Calculated distance to the site's neighbours, change in volume per atom and maximum gap near the Fermi level for point defects in crystals that contain mercury

The table below covers 10 point defects in crystals that contain mercury. The distance to the site's neighbours, change in volume per atom and maximum gap near the Fermi level in it were calculated with r2SCAN, using the unnamed code.

```
crystal        crystal structure                      defect  mean distance to neighbours (Å)  change in volume (%)  max. gap near the Fermi level (eV)
BeCdHgSe3                   P3m1  Li-doped, cell of 24 atoms                            2.605                 3.244                               0.734
CdHg4Te5                   I-4m2  Bi-doped, cell of 30 atoms                            3.048                 2.809                               0.406
Mg2ZnCd2HgTe6                 C2  In-doped, cell of 36 atoms                            2.877                 0.957                               1.166
Cd5HgS6                     P3m1  As-doped, cell of 36 atoms                            2.594                 0.627                               0.892
CuAgHgSiSe4                  I-4  Cd-doped, cell of 32 atoms                            2.695                -0.117                               0.242
Cu2HgGeS4                 Pmn2_1  Cd-doped, cell of 32 atoms                            2.552                -0.137                               0.447
MgHgTe2                    I-42d                      10% Ag                            2.769                -0.347                               1.088
CdHgTeS                    P-4m2   P-doped, cell of 32 atoms                            2.493                -0.396                               0.215
HgTe                      P3_221  As-doped, cell of 24 atoms                            2.548                -4.098                               0.649
Mg4ZnHgSe2S4                  Cm   N-doped, cell of 24 atoms                            2.008                -4.756                               2.063
```

Now compare change in volume per atom with distance to the site's neighbours: crystals with a larger change in volume per atom mostly have a larger distance to the site's neighbours too. Not every crystal fits, though. As-doped Cd5HgS6 has a change in volume per atom of 0.627 % against -0.347 % for MgHgTe2 with 10% Ag, but its distance to the site's neighbours, at 2.594 Å, is smaller than the 2.769 Å of MgHgTe2 with 10% Ag. The 5 crystals that contain cadmium have a mean change in volume per atom of 1.448 %, and the rest have one of -1.891 %.